The table lists Fermi velocity and density of states near the Fermi level for 6 crystals that contain carbon, calculated with AM05 in VASP 6.6.1. Structures were relaxed beforehand with PBEsol. The mean atomic mass is taken from the formula rather than computed.

| crystal | structure | mean Fermi velocity (×10⁵ m/s) | mean atomic mass (u) | DOS within 0.2 eV of the Fermi level (states/eV per atom) |
|---|---|---|---|---|
| VC | rock salt | 4.752 | 31.48 | 0.55 |
| Si2GeC | P3m1 | 5.683 | 35.20 | 0.26 |
| NbVSiC | R3m | 3.499 | 45.99 | 0.90 |
| NbCrSiC | R3m | 2.591 | 46.25 | 0.93 |
| ZrNbSiC | R3m | 3.649 | 56.06 | 0.66 |
| WC | Cmcm | 7.145 | 97.93 | 0.42 |

- WC shows the highest Fermi velocity here (7.145 ×10⁵ m/s), while NbCrSiC shows the lowest (2.591 ×10⁵ m/s).
- A higher Fermi velocity mostly goes with a lower density of states near the Fermi level.
- One case against the tendency is WC versus Si2GeC: Fermi velocity 7.145 ×10⁵ m/s against 5.683 ×10⁵ m/s, but density of states near the Fermi level 0.42 states/eV per atom against 0.26 states/eV per atom, so the density of states near the Fermi level of WC is higher.
- The 3 crystals that contain niobium have a mean Fermi velocity of 3.246 ×10⁵ m/s, the others one of 5.860 ×10⁵ m/s.